**Crystals that contain silicon: density of states near the Fermi level and Fermi velocity**

This table holds calculated density of states near the Fermi level and Fermi velocity for 6 crystals that contain silicon. The method was WC+SOC, run in FLEUR. Before these calculations, each crystal structure had been relaxed with PBEsol. Unlike the other values, the mean atomic mass is simply worked out from the formula.

| crystal | DOS within 0.2 eV of the Fermi level (states/eV per atom) | mean atomic mass (u) | mean Fermi velocity (×10⁵ m/s) |
|---|---|---|---|
| WSi (WC type) | 0.32 | 106.0 | 4.59 |
| NiSi (Pmmn) | 0.28 | 43.4 | 5.87 |
| TaSiC2 (R-3m) | 0.27 | 58.3 | 6.57 |
| NbSi2 (I4/mmm) | 0.31 | 49.7 | 6.76 |
| PdSi (Pmmn) | 0.25 | 67.3 | 7.19 |
| TaSi2 (I4/mmm) | 0.27 | 79.0 | 7.52 |

Here Fermi velocity and density of states near the Fermi level mostly move in opposite directions. A higher Fermi velocity usually comes with a lower density of states near the Fermi level. NbSi2 is an exception. Its Fermi velocity is higher than that of NiSi (6.76 ×10⁵ m/s against 5.87 ×10⁵ m/s). Yet its density of states near the Fermi level is higher: 0.31 states/eV per atom against 0.28 states/eV per atom. The Fermi velocity ranges from 4.59 ×10⁵ m/s for WSi to 7.52 ×10⁵ m/s for TaSi2.